Crystals of four elements: Fermi velocity and density of states near the Fermi level

We calculated the Fermi velocity and density of states near the Fermi level of 7 crystals of four elements with PBEsol. The runs were done in Quantum ESPRESSO 7.5. The table shows the results. The structures come from an earlier relaxation with LDA. Note on the mean atomic mass: it is taken from the formula. It was not calculated.

```
crystal           mean atomic mass (u)  mean Fermi velocity (×10⁵ m/s)  DOS within 0.2 eV of the Fermi level (states/eV per atom)
InAgAuPd (F-43m)                   132                           11.74                                                      0.314
TiMoCN (P4/mmm)                     42                            6.34                                                      0.491
TiFeIrRe (P4mm)                    121                            2.91                                                      0.714
TiCrCN (P4/mmm)                     31                            3.39                                                      0.626
TiVCN (P4/mmm)                      31                            5.06                                                      0.510
MnCoAgSn (F-43m)                    85                            3.80                                                      0.788
TiFeCoRe (P4mm)                     87                            1.89                                                      1.256
```

The Fermi velocity is highest for InAgAuPd (11.74 ×10⁵ m/s) and lowest for TiFeCoRe (1.89 ×10⁵ m/s). The Fermi velocity and the density of states near the Fermi level tend to move in opposite directions. A higher Fermi velocity mostly goes with a lower density of states near the Fermi level. MnCoAgSn is an exception. Its Fermi velocity is higher than that of TiFeIrRe (3.80 ×10⁵ m/s against 2.91 ×10⁵ m/s). But its density of states near the Fermi level is higher: 0.788 states/eV per atom against 0.714 states/eV per atom.